## Calculated shear modulus, density, elastic constant C11 and maximum zone-centre phonon frequency without LO shift for crystals of space group F-43m

For 15 crystals of space group F-43m, the shear modulus, density, elastic constant C11 and maximum zone-centre phonon frequency without LO shift were calculated with PET-OMat-S. The calculations were done in UPET. The table shows the results.

| crystal | shear modulus (GPa) | density (g/cm³) | C11 (GPa) | max. phonon at Γ, no LO shift (cm⁻¹) |
|---|---|---|---|---|
| GdMgHgPt | 4.36 | 11.161 | 96 | 180 |
| Nb4FeS8 | 15.51 | 4.461 | 89 | 404 |
| LiInCo4Se8 | 16.10 | 5.877 | 79 | 273 |
| ScHfGaAu | 20.60 | 10.495 | 113 | 194 |
| Ta4FeS8 | 23.64 | 6.829 | 102 | 409 |
| ErYCdHg | 25.21 | 9.182 | 79 | 119 |
| ErYCdAg | 26.08 | 7.949 | 85 | 132 |
| NaLiZr4O8 | 38.02 | 4.488 | 133 | 545 |
| AlCoNiRu | 64.73 | 8.270 | 216 | 330 |
| MnCoRhGe | 65.52 | 9.223 | 232 | 245 |
| Hf5SnN8 | 85.58 | 9.971 | 277 | 771 |
| MnAlCoSi | 96.10 | 6.276 | 313 | 361 |
| ZnBe4Pd | 108.51 | 5.852 | 283 | 766 |
| TaNbCo4 | 114.61 | 11.162 | 336 | 357 |
| NbCo4W | 116.52 | 11.505 | 362 | 374 |

Most crystals with a higher shear modulus also show a higher elastic constant C11. This does not have to hold for every pair. One exception can be seen when ErYCdHg is compared with GdMgHgPt. ErYCdHg has the higher shear modulus, 25.21 GPa against 4.36 GPa. But its elastic constant C11 is lower, 79 GPa against 96 GPa.

The tendency also fails for ErYCdAg and ScHfGaAu. ErYCdAg has a shear modulus of 26.08 GPa, while ScHfGaAu has 20.60 GPa. So ErYCdAg has the higher shear modulus. Its elastic constant C11 is lower, though, with 85 GPa against 113 GPa for ScHfGaAu. The highest shear modulus in the table belongs to NbCo4W (116.52 GPa). The lowest shear modulus belongs to GdMgHgPt (4.36 GPa).